Calculated Debye temperature, Young's modulus, formation energy and Poisson's ratio of crystals of space group Immm

For each of 15 crystals of space group Immm, the file records the Debye temperature, Young's modulus, formation energy and Poisson's ratio as calculated with PBEsol using the unnamed code.

```
crystal	elastic Debye temperature (K)	Young's modulus (GPa)	formation energy (eV/atom)	Poisson's ratio
Nb2PtSi2	465	295	-0.792	0.2772
Sr2CuO3	446	151	-2.165	0.2661
Ti2GeSnO8	666	271	-2.410	0.2892
Hf3CN2	538	457	-1.644	0.2197
Y2TaP3O	361	128	-1.409	0.3209
Sc4AlN5	917	391	-1.861	0.2016
Ti2CrN3	880	446	-1.464	0.2445
Zr3CN2	702	421	-1.641	0.2283
La5As4P	289	107	-1.539	0.2531
Li9BiSb2	320	62	-0.625	0.1823
Ir3WO8	419	237	-1.159	0.3628
Lu2WMoO8	438	207	-2.637	0.3219
MnFeNi5Pd	497	272	-0.061	0.2851
SrY2CoO5	464	163	-2.788	0.3140
Sc4GaN5	807	352	-1.653	0.2243
```

In most cases, the entries with a higher Debye temperature are also those with a higher Young's modulus. One counter-example is Sc4AlN5, whose Debye temperature of 917 K is higher than the 538 K of Hf3CN2. Even so, its Young's modulus is lower, at 391 GPa compared with 457 GPa. The same holds for Sr2CuO3 compared with Ir3WO8: although the Debye temperature of Sr2CuO3 (446 K) is higher than that of Ir3WO8 (419 K), the Young's modulus of Sr2CuO3 is lower, at 151 GPa against 237 GPa. The 5 crystals that contain nitrogen have a mean Young's modulus of 413 GPa. For the remaining entries the mean is 189 GPa.